## Table of density, elastic constant C12 and elastic constant C11 for crystals of three elements

Calculations with PBEsol in Quantum ESPRESSO gave the density, elastic constant C12 and elastic constant C11 of 6 crystals of three elements, which are listed in the table.

| crystal | structure | density (g/cm³) | C12 (GPa) | C11 (GPa) |
|---|---|---|---|---|
| YPd2Pb | Heusler | 10.853 | 101.6 | 132.2 |
| SrHfO3 | cubic perovskite | 7.536 | 74.7 | 368.6 |
| ScCuAs2 | P4/nmm | 6.550 | 70.8 | 188.9 |
| AlGa2As3 | I-4m2 | 4.761 | 26.6 | 134.6 |
| MgSc3C | Pm-3m | 2.981 | 65.8 | 134.6 |
| Li2SiN2 | I4/mmm | 1.705 | 23.1 | 62.7 |

The highest density in the table belonged to YPd2Pb (10.853 g/cm³), the lowest to Li2SiN2 (1.705 g/cm³). A higher density tended to go with a higher elastic constant C12 in this table. An example that did not follow was AlGa2As3 against MgSc3C. The density was 4.761 g/cm³ for AlGa2As3 and 2.981 g/cm³ for MgSc3C, yet the elastic constant C12 of AlGa2As3 (26.6 GPa) was lower than that of MgSc3C (65.8 GPa).